For 16 crystals of three elements, the table gives the Fermi velocities that PBEsol calculations in GPAW yield. The mean atomic mass in the table follows from the formula rather than from the calculations.

```
crystal	structure	mean Fermi velocity (×10⁵ m/s)	mean atomic mass (u)
VSi2B	R3m	4.7	29
CuPO2	P4mm	6.2	32
Si2GeC	C2/m	7.3	35
Li2InNi	F-43m	6.8	47
TiWN2	P4/mmm	6.5	65
GaFe2Ru	Heusler	2.3	71
MnFePd	P3m1	3.0	72
Cd2SeS	P4/mmm	3.4	84
HfTiGe2	Cmmm	3.9	93
LaMgAg2	Heusler	4.2	95
CuRh2Sn	Heusler	5.2	97
InCuSn	I4mm	10.8	99
LuNi2Sn	Heusler	4.0	103
TaRu2W	Pmmm	4.3	142
PtIrGe	half-Heusler	9.7	153
InAu2Sn	P4/mmm	11.2	157
```

Knowing the mean atomic mass of a crystal in this table tells us little about its Fermi velocity. Of all entries, InAu2Sn has the highest Fermi velocity, at 11.2 ×10⁵ m/s, and GaFe2Ru the lowest Fermi velocity, at 2.3 ×10⁵ m/s. On average, the Fermi velocity is 9.6 ×10⁵ m/s for the 3 crystals that contain indium and 5.0 ×10⁵ m/s for the rest.